The table below lists the band gaps of 18 crystals of space group I4/mmm, calculated with HSE06@PBE in GPAW. The geometries were taken from an earlier relaxation with PBEsol. The mean atomic mass requires no calculation of the kind reported here, since it is fixed by the chemical formula.

```
crystal        band gap (eV)  mean atomic mass (u)
Na2PdH4                 3.45                  22.3
Al2Os                   0.96                  81.4
SrCa2F6                 9.25                  31.3
Hf2N2O                  3.12                  80.2
K3BrCl2                 5.96                  44.7
Li2Nb2PbO7              3.28                  43.2
Ca4Bi2O                 1.58                  84.9
Na4I2O                  3.88                  51.7
Ca4P2O                  2.21                  34.0
Cs2SnI4Br2              0.88                 116.9
Cd3Cl4F2                4.01                  57.4
SrLi2Nb2O7              3.53                  33.3
Na2Li2I2O               4.66                  47.1
Ca4Sb2O                 1.67                  60.0
Ge3Se2S                 0.00                  68.0
Pb3SeS2                 0.53                 127.4
Ca4As2O                 2.09                  46.6
Rb4SrMgZn2F12           7.19                  40.6
```

On the whole, a higher mean atomic mass is accompanied by a smaller band gap. Cd3Cl4F2 and Ca4P2O go against this tendency. Cd3Cl4F2 has the higher mean atomic mass of the two (57.4 u against 34.0 u). Yet its band gap is larger: 4.01 eV against 2.21 eV. Averaged over the 3 crystals that contain fluorine, the band gap is 6.82 eV. The remaining crystals average 2.52 eV. Moving down the group for the element that varies gives Ca4P2O 2.21 eV, Ca4As2O 2.09 eV, Ca4Sb2O 1.67 eV, Ca4Bi2O 1.58 eV, with a decrease in band gap at every step. The largest band gap in the table belongs to SrCa2F6, with 9.25 eV. At the other end of the range lies Ge3Se2S, with 0.00 eV.

It should be kept in mind that such calculations do not show whether every one of these crystals can be synthesised. Some are known only on paper.